Band gaps of crystals that contain chlorine

This table gathers calculated values of band gaps for 11 crystals that contain chlorine. The calculations used HSE06@PBE and were run in GPAW 26.7.0. All structures had been relaxed with r2SCAN before these calculations. The mean atomic mass comes from the formula alone and needs no calculation.

\begin{tabular}{lrrr}
\hline
crystal & structure & band gap (eV) & mean atomic mass (u) \\
\hline
RbClO3 & R3m & 6.861 & 34 \\
CaHClO & P6\_3mc & 6.844 & 23 \\
Cs2LiLuCl6 & Fm-3m & 6.814 & 66 \\
BaCl2 & fluorite & 6.796 & 69 \\
SrCl2 & Pnnm & 6.638 & 53 \\
CsCl & CsCl type & 6.493 & 84 \\
CsK2NaCl4 & Amm2 & 5.127 & 47 \\
Cs2TeCl6 & Fm-3m & 3.469 & 67 \\
CsTlICl & P4mm & 3.234 & 125 \\
Cs3P2Br4Cl5 & P1 & 2.648 & 68 \\
AuCl & I4\_1/amd & 2.355 & 116 \\
\hline
\end{tabular}

As a general tendency, the mean atomic mass is lower in crystals whose band gap is larger. An exception appears for BaCl2 and CsK2NaCl4, where BaCl2 has the larger band gap (6.796 eV against 5.127 eV) but a higher mean atomic mass (69 u against 47 u).